On the Young's modulus and Poisson's ratio of crystals that contain iridium

Calculations with r2SCAN in VASP 6.6.1 gave the Young's modulus and Poisson's ratio listed here for 9 crystals that contain iridium.

| crystal | structure | Young's modulus (GPa) | Poisson's ratio |
|---|---|---|---|
| IrSi2 | fluorite | 74.3 | 0.438 |
| ThIr | Cmcm | 65.1 | 0.423 |
| Ga4CoIr3 | Im-3m | 190.9 | 0.358 |
| HfIr | P4/mmm | 195.4 | 0.355 |
| AlNiCuIr | Pmmm | 233.0 | 0.324 |
| Ir3Pb2Se2 | R-3m | 115.9 | 0.294 |
| Co2IrSn3 | Cmmm | 207.7 | 0.276 |
| Ti2Co3Ir3 | R-3m | 378.4 | 0.270 |
| TaIr5 | C2/m | 506.7 | 0.259 |

Of all entries, the Young's modulus was highest for TaIr5 (506.7 GPa) and lowest for ThIr (65.1 GPa). Crystals with a higher Poisson's ratio mostly had a lower Young's modulus. A counterexample was HfIr compared with Ir3Pb2Se2. Its Poisson's ratio of 0.355 exceeded the 0.294 of Ir3Pb2Se2, but its Young's modulus of 195.4 GPa was higher than the 115.9 GPa of Ir3Pb2Se2.